Computed effective electron mass and lattice parameter a for crystals of space group P2 that contain oxygen

I calculated the effective electron mass and lattice parameter a of 12 crystals of space group P2 that contain oxygen with PBEsol in VASP and list the results in the table below.

```json
[
  {"crystal": "MgZnTe2O8", "electron mass (mₑ)": 0.27, "a (Å)": 4.705},
  {"crystal": "Si2GeSnO8", "electron mass (mₑ)": 0.29, "a (Å)": 4.333},
  {"crystal": "KNa5Sb2O8", "electron mass (mₑ)": 0.38, "a (Å)": 5.490},
  {"crystal": "HfSiGeSnO8", "electron mass (mₑ)": 0.39, "a (Å)": 4.767},
  {"crystal": "SiCO4", "electron mass (mₑ)": 0.57, "a (Å)": 4.959},
  {"crystal": "TaAl2SbO8", "electron mass (mₑ)": 0.66, "a (Å)": 4.535},
  {"crystal": "Nb2GaInO8", "electron mass (mₑ)": 1.21, "a (Å)": 4.718},
  {"crystal": "Ti3GeO8", "electron mass (mₑ)": 1.56, "a (Å)": 4.503},
  {"crystal": "LaYTa2O8", "electron mass (mₑ)": 1.68, "a (Å)": 5.198},
  {"crystal": "LuTa2AlO8", "electron mass (mₑ)": 2.23, "a (Å)": 4.731},
  {"crystal": "TiSiCO6", "electron mass (mₑ)": 2.46, "a (Å)": 4.759},
  {"crystal": "LuScTaNbO8", "electron mass (mₑ)": 2.62, "a (Å)": 4.911}
]
```

Within this table, the effective electron mass and the lattice parameter a appear to be unrelated.